Table of mean nearest-neighbour distance and effective hole mass for crystals that contain germanium

Mean nearest-neighbour distance and effective hole mass of 8 crystals that contain germanium, from vdW-DF-cx calculations in SIESTA 5.4.2. The mean atomic mass is not a calculated result. It follows from the formula.

```json
[
  {"crystal": "Sc2GeSnO7 (Cm)", "mean atomic mass (u)": 36, "mean nearest-neighbour distance (Å)": 1.9065, "hole mass (mₑ)": 4.2},
  {"crystal": "Ti2GeO6 (C222)", "mean atomic mass (u)": 29, "mean nearest-neighbour distance (Å)": 1.7802, "hole mass (mₑ)": 2.2},
  {"crystal": "HfGeSn2O8 (Immm)", "mean atomic mass (u)": 51, "mean nearest-neighbour distance (Å)": 1.9977, "hole mass (mₑ)": 1.7},
  {"crystal": "MgGeO2 (P4/nmm)", "mean atomic mass (u)": 32, "mean nearest-neighbour distance (Å)": 2.0642, "hole mass (mₑ)": 1.2},
  {"crystal": "Ge2SeS (P2_1/m)", "mean atomic mass (u)": 64, "mean nearest-neighbour distance (Å)": 2.5269, "hole mass (mₑ)": 0.4},
  {"crystal": "GeSnS2 (Cmc2_1)", "mean atomic mass (u)": 64, "mean nearest-neighbour distance (Å)": 2.5296, "hole mass (mₑ)": 0.3},
  {"crystal": "MgGeAs2 (Pna2_1)", "mean atomic mass (u)": 62, "mean nearest-neighbour distance (Å)": 2.5051, "hole mass (mₑ)": 0.2},
  {"crystal": "CdGeP2 (I-42d)", "mean atomic mass (u)": 62, "mean nearest-neighbour distance (Å)": 2.4190, "hole mass (mₑ)": 0.1}
]
```

Effective hole mass tends to fall as mean nearest-neighbour distance rises in this table. Ge2SeS and CdGeP2 go against this. Ge2SeS has the larger mean nearest-neighbour distance (2.5269 Å against 2.4190 Å) but a larger effective hole mass (0.4 mₑ against 0.1 mₑ).

Effective hole mass is largest for Sc2GeSnO7 (4.2 mₑ) and smallest for CdGeP2 (0.1 mₑ). Crystals that contain oxygen (4 of them) average 2.3 mₑ in effective hole mass, against 0.2 mₑ for the others.